# Crystals of four elements: calculated density, volume per atom, formation energy and maximum atomic spin moment

The table contains 12 crystals of four elements. For each crystal it shows the density, volume per atom, formation energy and maximum atomic spin moment, calculated with PBE in the unnamed code.

```
crystal,structure,density (g/cm³),volume per atom (Å³),formation energy (eV/atom),max. spin moment of an atom (μB)
Na4CrPtF12,R-3m,3.72,14.1,-2.297,1.6
Ba2VAsO6,P4/mmm,6.21,13.3,-2.230,0.1
BaLaRu2O6,Fm-3m,7.40,12.9,-1.849,0.9
BaCaRu2O6,Fm-3m,6.26,12.6,-1.690,1.0
Na2CoSnO4,C2/m,5.06,11.8,-1.413,2.5
FeNiPd2O4,C2/m,7.49,10.8,-0.780,1.1
CaMnBiAs,I4/mmm,6.43,24.5,-0.514,3.5
ScTaMnCo,P4mm,9.50,14.9,-0.224,0.4
Mn2Fe2Ni5Pt,P4mm,9.66,12.2,-0.027,3.3
Co2NiCu11Pt2,I4/mmm,10.67,12.3,0.025,1.6
MnFe3CoNi3,P-4m2,8.28,11.5,0.036,2.7
MnCrCd2Pt2,Cm,9.84,20.3,0.058,4.0
```

The formation energy is highest for MnCrCd2Pt2, at 0.058 eV/atom, and lowest for Na4CrPtF12, at -2.297 eV/atom. When the crystals are compared by density, those with a higher density mostly also have a higher formation energy.

BaLaRu2O6 and Na2CoSnO4 do not follow this tendency. BaLaRu2O6 has the higher density (7.40 g/cm³ against 5.06 g/cm³), but its formation energy is lower (-1.849 eV/atom against -1.413 eV/atom). The tendency also fails for Mn2Fe2Ni5Pt and MnFe3CoNi3. Mn2Fe2Ni5Pt has the higher density of the two (9.66 g/cm³ and 8.28 g/cm³), yet the formation energy of Mn2Fe2Ni5Pt, -0.027 eV/atom, is lower than the 0.036 eV/atom of MnFe3CoNi3. Split the table in two groups. The 3 crystals that contain barium have a mean formation energy of -1.923 eV/atom, and all others have a mean of -0.571 eV/atom. BaLaRu2O6 and FeNiPd2O4 have nearly the same density (7.40 g/cm³ and 7.49 g/cm³), but clearly different formation energies (-1.849 eV/atom and -0.780 eV/atom).